**Calculated surface energy and mean nearest-neighbour distance of films with (001) faces**

Here we compare 17 films with (001) faces in terms of their surface energy and mean nearest-neighbour distance. The values were computed with MACE-MPA-0, using MACE.

| crystal | crystal structure | film | surface energy (J/m²) | mean nearest-neighbour distance (Å) |
|---|---|---|---|---|
| Ni3Bi4(001) | C2/m | 16.3 Å | 0.20 | 2.648 |
| Ag2SeO4(001) | Fddd | 9.4 Å | 0.33 | 1.874 |
| GaAu(001) | Pnma | 16.1 Å | 0.61 | 2.652 |
| MgGeO3(001) | C2/m | 5.9 Å | 0.97 | 1.906 |
| Al(001) | fcc | 16.1 Å | 1.00 | 2.854 |
| Al3Fe2(001) | I4/mmm | 21.4 Å | 1.14 | 2.435 |
| CrO2(001) | P4_2/mnm | 5.8 Å | 1.25 | 1.772 |
| PdPtSi2(001) | P2_1/m | 6.1 Å | 1.27 | 2.432 |
| Al4GeO8(001) | C2/m | 15.1 Å | 1.27 | 1.802 |
| Al3Ru2(001) | I4/mmm | 14.3 Å | 1.45 | 2.542 |
| Al3Ni2Rh(001) | C2/m | 6.2 Å | 1.45 | 2.483 |
| LuNi4P2(001) | P4_2/mnm | 5.3 Å | 1.81 | 2.300 |
| GeO2(001) | rutile | 4.4 Å | 1.98 | 1.815 |
| ZrSi(001) | Pnma | 5.3 Å | 2.22 | 2.550 |
| Fe(001) | bcc | 9.9 Å | 2.50 | 2.473 |
| Co(001) | fcc | 5.2 Å | 2.65 | 2.457 |
| TaMo2(001) | Cmcm | 9.0 Å | 2.86 | 2.699 |

No clear connection between the surface energy and the mean nearest-neighbour distance emerges from these data. In this set, no crystal exceeds Al(001) in mean nearest-neighbour distance (2.854 Å), and none falls below CrO2(001) (1.772 Å). CrO2(001) and PdPtSi2(001) have almost equal surface energy, 1.25 J/m² and 1.27 J/m², yet their mean nearest-neighbour distance is quite different: 1.772 Å for the first and 2.432 Å for the second.